Below are 13 films that contain tellurium with their minimum direct gap and ionisation energy. All values were calculated with LAK using VASP. The crystal structures had been relaxed beforehand with r2SCAN.

```
crystal           crystal structure    film  minimum direct gap (eV)  ionisation energy (eV)
Rb2TeCl6(111)                 Fm-3m  18.3 Å                     3.00                     6.3
MgCd2Te2Se(010)                  Cm   4.5 Å                     2.68                     5.9
BeCd4Te3Se2(010)                 Cm   4.3 Å                     2.51                     5.8
ZnTe(110)               zinc blende  12.8 Å                     2.27                     5.4
HgCdTe2(11-20)                 P3m1   9.2 Å                     1.45                     5.4
Ge6TeSe5(010)                    Cm   5.9 Å                     1.38                     5.2
GeSnTeSe(11-20)                 R3m   4.2 Å                     1.49                     4.8
Pb2TeS(11-20)                  R-3m   8.9 Å                     1.63                     4.8
SrCaTe2(110)                 P4/mmm   9.7 Å                     2.39                     4.8
Sn2TeSe(11-20)                 R-3m   8.7 Å                     1.01                     4.6
SnPbTeSe(100)                P4/nmm   6.6 Å                     0.53                     4.2
InBiTe2(11-20)                 R-3m   9.0 Å                     0.53                     4.1
SnPbTe2(110)                 P4/mmm   6.4 Å                     0.96                     4.1
```

Splitting the table, the 4 crystals that contain tin give a mean minimum direct gap of 1.00 eV, and the rest give 1.98 eV. Where the minimum direct gap is larger, the ionisation energy is mostly higher too. For SrCaTe2(110) and HgCdTe2(11-20) the order is different: SrCaTe2(110) has the larger minimum direct gap (2.39 eV versus 1.45 eV), while its ionisation energy (4.8 eV) is lower than that of HgCdTe2(11-20) (5.4 eV).